## Table of volume per atom and Young's modulus for crystals of four elements

This table holds calculated values, not measured ones: the volume per atom and Young's modulus of 9 crystals of four elements, obtained with r2SCAN+D4 in the unnamed code.

| crystal | structure | volume per atom (Å³) | Young's modulus (GPa) |
|---|---|---|---|
| Cs6TeSF2 | Fm-3m | 37.6 | 27 |
| GaIn3BiAs3 | Amm2 | 29.1 | 64 |
| AlGaTeSe | P3m1 | 27.9 | 42 |
| Al4TeSe2S | P3m1 | 25.8 | 44 |
| Ga4TeSe2S | P3m1 | 25.3 | 46 |
| Mg3Zn2CdSe6 | P31m | 25.2 | 52 |
| MgZnCd2S4 | Pm | 22.9 | 55 |
| Na2In3AgS6 | C2/m | 20.3 | 84 |
| MgZn3Cd2O6 | P31m | 13.1 | 87 |

I find the highest Young's modulus for MgZn3Cd2O6, 87 GPa, and the lowest for Cs6TeSF2, 27 GPa. On the whole, the Young's modulus is lower where the volume per atom is larger, though not in every case. Compare GaIn3BiAs3 with Ga4TeSe2S. Although GaIn3BiAs3 has the larger volume per atom, 29.1 Å³ against 25.3 Å³, its Young's modulus of 64 GPa is higher than that of Ga4TeSe2S, 46 GPa.